Volume per atom and effective hole mass for a set of crystals that contain aluminium

All values in the table below are results of calculations with LDA in VASP. They give the volume per atom and effective hole mass of 10 crystals that contain aluminium.

```
crystal       structure  volume per atom (Å³)  hole mass (mₑ)
AlBN2              R-3m                   6.7            0.69
AlGaBN3            P3m1                   9.1            0.69
LaScAl2O6          Imm2                  10.0            1.08
AlGaIn2O6            R3                  10.6            1.89
Sc2AlGaIn2N6         C2                  10.7            0.50
InAlN2               Cm                  12.5            0.42
Al2Ga2PN3         I-42m                  12.6            0.67
AlGaSbP              Pm                  23.7            0.29
Al4InSbAs4         Imm2                  24.6            0.19
AlIn2As2P            Cm                  24.8            0.12
```

The largest effective hole mass in the table belongs to AlGaIn2O6, with 1.89 mₑ, and the smallest to AlIn2As2P, with 0.12 mₑ. Crystals with a larger effective hole mass tend to have a smaller volume per atom. A counterexample is provided by AlGaIn2O6 and AlBN2. The effective hole mass is 1.89 mₑ for AlGaIn2O6 and 0.69 mₑ for AlBN2, so that of AlGaIn2O6 is larger. The volume per atom is 10.6 Å³ for AlGaIn2O6 and 6.7 Å³ for AlBN2, so that of AlGaIn2O6 is larger. The densities obtained with LDA are usually slightly too high, since the volumes it gives are slightly smaller than measured.